Crystals that contain aluminium: minimum optical phonon frequency, maximum zone-centre phonon frequency without LO shift, formation energy and mean nearest-neighbour distance

The numbers below are calculated, not measured. They give minimum optical phonon frequency, maximum zone-centre phonon frequency without LO shift, formation energy and mean nearest-neighbour distance for 16 crystals that contain aluminium, from SevenNet-l3i5 runs in SevenNet 0.13.0.

| crystal | structure | min. optical phonon at Γ (cm⁻¹) | max. phonon at Γ, no LO shift (cm⁻¹) | formation energy (eV/atom) | mean nearest-neighbour distance (Å) |
|---|---|---|---|---|---|
| TaAlPb2O6 | Pmm2 | 20.70 | 702.53 | -2.1975 | 2.11 |
| V6AlAs | Pm-3 | 140.01 | 342.54 | -0.2998 | 2.46 |
| ScAlCu2O4 | C2/m | 96.47 | 695.81 | -2.1788 | 1.90 |
| MnAlCoNi | P4mm | 181.25 | 354.04 | -0.3528 | 2.44 |
| AlInO3 | Cm | 51.08 | 755.06 | -2.1345 | 1.91 |
| NbAl5CuW | P4/mmm | 67.02 | 340.74 | -0.2079 | 2.68 |
| AlGa3In2N6 | Cm | 91.61 | 686.30 | -0.4212 | 1.98 |
| Al2Ni9Ge | P-3m1 | 95.84 | 312.18 | -0.4057 | 2.51 |
| ScAlO3 | R3 | 191.52 | 676.79 | -3.1492 | 1.96 |
| CeAl2PbO6 | R32 | -104.42 | 701.53 | -2.6383 | 2.02 |
| Al2BiP | R-3m | 54.64 | 276.75 | -0.0887 | 2.68 |
| YAlS3 | R-3c | -129.69 | 378.63 | -1.4105 | 2.47 |
| TiTaAl5Co | P4/mmm | -36.00 | 352.23 | -0.2969 | 2.71 |
| LaScAlBiO6 | R3 | 90.14 | 591.13 | -2.6228 | 2.07 |
| Lu2YAlN4 | R3m | 81.28 | 635.74 | -1.5705 | 2.30 |
| Ta2Al3Ni | P6_3/mmc | 76.81 | 610.90 | -0.4629 | 2.59 |

Al2BiP has the highest formation energy, at -0.0887 eV/atom. ScAlO3 has the lowest, at -3.1492 eV/atom. If you sort by formation energy, the maximum zone-centre phonon frequency without LO shift mostly drops as you go. A higher formation energy tends to mean a lower maximum zone-centre phonon frequency without LO shift. ScAlO3 and AlInO3 are a counterexample. With -2.1345 eV/atom against -3.1492 eV/atom, AlInO3 has the higher formation energy. But its maximum zone-centre phonon frequency without LO shift is higher: 755.06 cm⁻¹, against 676.79 cm⁻¹ for ScAlO3. Likewise for AlGa3In2N6 and LaScAlBiO6. For AlGa3In2N6 the formation energy is -0.4212 eV/atom, for LaScAlBiO6 it is -2.6228 eV/atom. So AlGa3In2N6 has the higher formation energy. But the maximum zone-centre phonon frequency without LO shift of AlGa3In2N6 (686.30 cm⁻¹) is higher than that of LaScAlBiO6 (591.13 cm⁻¹). Of these crystals, 6 contain oxygen. Their mean formation energy is -2.4869 eV/atom, against -0.5517 eV/atom for the rest.

About the phonon table: negative frequencies there are really imaginary frequencies. They show that this form of the structure is not stable.